Crystals of space group Pc: computed band gaps

The band gaps of 8 crystals of space group Pc, calculated at the GLLB-SC level with GPAW, are listed in the table. Structural relaxation was performed separately, using r2SCAN, before the properties were computed. Mean atomic masses were obtained from the formulae rather than from the calculations.

| crystal | mean atomic mass (u) | band gap (eV) |
|---|---|---|
| Ag4TeSe | 106.34 | 0.1 |
| Ga4SnSe7 | 79.20 | 2.8 |
| ZnCd2WN4 | 66.26 | 2.6 |
| Zn2GeSnN4 | 47.27 | 1.9 |
| Zn2SiSnN4 | 41.70 | 2.8 |
| SnSiO4 | 35.13 | 6.3 |
| Mg2SiGeN4 | 25.67 | 5.8 |
| Na2ZnSiO4 | 25.43 | 6.6 |

Crystals with a higher mean atomic mass tend to show a smaller band gap. One counterexample is found in Ga4SnSe7, whose mean atomic mass is higher than that of Zn2GeSnN4 (79.20 u against 47.27 u) while its band gap is larger (2.8 eV against 1.9 eV). With 6.6 eV, the band gap of Na2ZnSiO4 is the largest in the set. The smallest band gap, 0.1 eV, is calculated for Ag4TeSe. A mean band gap of 5.4 eV is found for the 4 crystals that contain silicon, and of 1.8 eV for the others.